### Calculated ionisation energy and electron affinity of films that contain tin

Below, 8 films that contain tin are compared by their ionisation energy and electron affinity, each calculated with r2SCAN as implemented in the unnamed plane-wave code.

```
crystal          crystal structure             film  ionisation energy (eV)  electron affinity (eV)
SnPb4Te2S3(010)               I4mm            9.3 Å                   4.096                   3.532
SnPbSe2(11-20)                R-3m           17.3 Å                   4.516                   3.732
SiSn(010)                       Cm  8.4 Å, H-capped                   4.702                   3.506
Si2GeSn(11-20)                 R3m  6.2 Å, H-capped                   4.859                   3.141
Zn2GeSnAs4(100)                I-4           14.4 Å                   5.187                   4.610
SiGeSnN4(010)               P2_1/m            6.3 Å                   6.117                   5.111
SrSnS3(010)                   Pnma            5.8 Å                   6.408                   4.380
Ge2SnO6(001)                  C2/c           10.6 Å                   7.507                   5.680
```

Broadly, crystals with a higher ionisation energy also tend to have a larger electron affinity. Si2GeSn(11-20) does not fit this tendency: its ionisation energy is higher than that of SnPb4Te2S3(010) (4.859 eV against 4.096 eV), yet its electron affinity is smaller (3.141 eV against 3.532 eV). At one end of the range sits Ge2SnO6(001), with an electron affinity of 5.680 eV. At the other end is Si2GeSn(11-20), with 3.141 eV. The 4 crystals that contain germanium have a mean electron affinity of 4.636 eV, compared with 3.788 eV for the rest.